For 6 crystals of four elements, the band gap and electronic permittivity were calculated with r2SCAN+D3(BJ) using the unnamed code. The results are collected in the following table. The crystal structures used in these calculations had previously been relaxed with PBE. Mean atomic masses are included for reference. They follow from the formula and are not outputs of the calculations.

| crystal | structure | band gap (eV) | mean atomic mass (u) | electronic relative permittivity |
|---|---|---|---|---|
| Sc4AlInN6 | C2 | 1.5 | 33.81 | 8.055 |
| Sc2AlInN4 | Cm | 1.7 | 35.97 | 7.776 |
| Rb2PtBr3Cl3 | R3m | 1.9 | 79.12 | 3.184 |
| Cs2PtBr3Cl3 | R3m | 2.0 | 89.66 | 3.053 |
| YAlGa2N4 | Pm | 2.1 | 38.92 | 5.689 |
| ScAlGa2N4 | Pm | 3.1 | 33.43 | 5.468 |

A higher mean atomic mass mostly goes together with a lower electronic permittivity in this table. The tendency does not hold for Sc2AlInN4 and ScAlGa2N4: with 35.97 u the mean atomic mass of Sc2AlInN4 is higher than the 33.43 u of ScAlGa2N4, while the electronic permittivity of Sc2AlInN4, 7.776, is higher than that of ScAlGa2N4, 5.468.

No crystal in the table exceeds the electronic permittivity of Sc4AlInN6, which is 8.055, and none falls below that of Cs2PtBr3Cl3, which is 3.053. Dividing the table into the 3 crystals that contain scandium and the remainder gives mean electronic permittivities of 7.100 and 3.975, respectively.